Calculations with PBE0@PBE in GPAW 26.7.0 provided the band gaps of the 6 crystals of space group C2 collected in the following table. Prior to these calculations, the structures were relaxed with PBE+D3(BJ). The mean atomic mass given in the table is not a result of the calculations. It follows directly from the chemical formula. Whether each of these crystals can be made is not settled by calculations of this type, and some have so far been described only on paper.

| crystal | mean atomic mass (u) | band gap (eV) |
|---|---|---|
| AlGaCl6 | 38.7 | 5.86 |
| InAgP2O6 | 38.1 | 3.21 |
| InAuP2O6 | 47.0 | 2.42 |
| LiInP2O6 | 28.0 | 4.14 |
| SeS | 55.5 | 2.42 |
| NbI2O | 90.7 | 2.25 |

Crystals with a larger band gap generally have a lower mean atomic mass, although the relation is not strict. AlGaCl6 and InAgP2O6 do not follow the tendency. The band gap is 5.86 eV for AlGaCl6 and 3.21 eV for InAgP2O6, so larger for AlGaCl6, while the mean atomic mass of AlGaCl6 (38.7 u) is higher than that of InAgP2O6 (38.1 u). Among the crystals in the table, AlGaCl6 has the largest band gap, at 5.86 eV, and NbI2O has the smallest band gap, at 2.25 eV.